The following table covers 12 crystals that contain oxygen and gives their minimum direct gaps as calculated with LDA (VWN) in FLEUR MaX-R8.1. These calculations use structures previously relaxed with r2SCAN. Unlike the other columns, the mean atomic mass follows from the formula rather than from the calculations.

```
crystal     structure  mean atomic mass (u)  minimum direct gap (eV)
Ti2N2O         I4/mmm                  27.9                    0.932
BSbO4        I4_1/amd                  32.8                    1.700
TiO2           rutile                  26.6                    1.793
NbO2F          P4/mmm                  36.0                    1.952
LiO          P6_3/mmc                  11.5                    2.002
ZrSnPb2O6        I4/m                  72.0                    2.373
Sr3HfTi2O9      P-3m1                  45.4                    2.384
SrHfAl2O6      P4/mmm                  41.6                    2.712
Ga2O3            R-3c                  37.5                    3.041
ZrHf3O8          Cmmm                  62.9                    3.318
ZrO2           P2_1/c                  41.1                    3.584
La3YO6             Pm                  60.2                    3.866
```

At 3.866 eV, the minimum direct gap of La3YO6 is the largest in the set. Ti2N2O has the smallest, 0.932 eV. The minimum direct gap and the mean atomic mass mostly increase together across the table.

ZrO2 and ZrSnPb2O6 go the other way. ZrO2 has the larger minimum direct gap, 3.584 eV against 2.373 eV, and still its mean atomic mass is lower, 41.1 u against 72.0 u. The mean minimum direct gap is 1.703 eV over the 3 crystals that contain titanium and 2.728 eV over the others. ZrSnPb2O6 and Sr3HfTi2O9 agree closely in minimum direct gap at 2.373 eV and 2.384 eV, but their mean atomic masses of 72.0 u and 45.4 u are clearly apart.